Calculated mean nearest-neighbour distance and density of states near the Fermi level of crystals that contain aluminium

The table lists the mean nearest-neighbour distance and density of states near the Fermi level of 12 crystals that contain aluminium, which we calculate with PBE+D3 in CP2K. We add the mean atomic mass from the formula. It is not a result of the calculations.

```
crystal        structure  mean nearest-neighbour distance (Å)  mean atomic mass (u)  DOS within 0.2 eV of the Fermi level (states/eV per atom)
AlAuBr4             R-3m                                 2.73                    91                                                      1.004
AlCuAsI              R3m                                 2.51                    73                                                      0.382
Al2Ga             I4/mmm                                 2.83                    41                                                      0.397
AlInAsN             Pmm2                                 2.13                    58                                                      0.271
ZnAl                R-3m                                 2.74                    46                                                      0.300
MgAl2Cu             Cmcm                                 2.52                    35                                                      0.269
AlGa3As2N2          Cmm2                                 2.12                    52                                                      0.133
Al2Au       antifluorite                                 2.59                    84                                                      0.301
AlAgTe2             Amm2                                 2.78                    98                                                      0.241
AlAuCl4             R-3m                                 2.59                    61                                                      1.095
BaAl4             I4/mmm                                 2.85                    49                                                      0.258
AlBSbP              Pmm2                                 2.19                    48                                                      0.276
```

The density of states near the Fermi level ranges from 0.133 states/eV per atom for AlGa3As2N2 to 1.095 states/eV per atom for AlAuCl4. Sorting by mean nearest-neighbour distance leaves the density of states near the Fermi level without a clear pattern.